# Minimum direct gaps for a set of crystals that contain silicon

Here are 14 crystals that contain silicon with their minimum direct gaps. None of these numbers were measured. They come from AM05 calculations run in SIESTA 5.4.2. These calculations start from structures that were already relaxed with r2SCAN. One column needs no calculation. The mean atomic mass comes straight from the formula.

| crystal | mean atomic mass (u) | minimum direct gap (eV) |
|---|---|---|
| Zr2SiGeO8 (I-4) | 34.26 | 4.124 |
| ZrSiC2 (P6_3mc) | 35.83 | 0.680 |
| SiO2 (P6_422) | 20.03 | 6.005 |
| Si2Ge3Sn (Imm2) | 65.46 | 0.663 |
| CrSi2 (P6_222) | 36.06 | 0.516 |
| ZrSi2GeO8 (P3m1) | 29.00 | 4.601 |
| Si4Ge5Sn (I-4) | 59.42 | 1.276 |
| LiGaSiO4 (C2/m) | 24.11 | 3.460 |
| Al2SiO5 (P-1) | 20.26 | 5.777 |
| HfSi2O6 (C222) | 36.74 | 5.469 |
| HfSi2GeO8 (P3m1) | 36.27 | 4.559 |
| SiO2 (P3_221) | 20.03 | 6.341 |
| SiO2 (C2/c) | 20.03 | 6.133 |
| SiGeO4 (P2_1/c) | 27.45 | 2.920 |

As a rule, the mean atomic mass goes down as the minimum direct gap goes up. It is a tendency, not a law. HfSi2O6 and SiGeO4 go against the trend. The minimum direct gap is 5.469 eV for HfSi2O6 and 2.920 eV for SiGeO4. But the mean atomic mass is 36.74 u for HfSi2O6 and 27.45 u for SiGeO4, so it is higher for HfSi2O6. 10 crystals in the table contain oxygen. Their mean minimum direct gap is 4.939 eV. For the rest, it is 0.784 eV.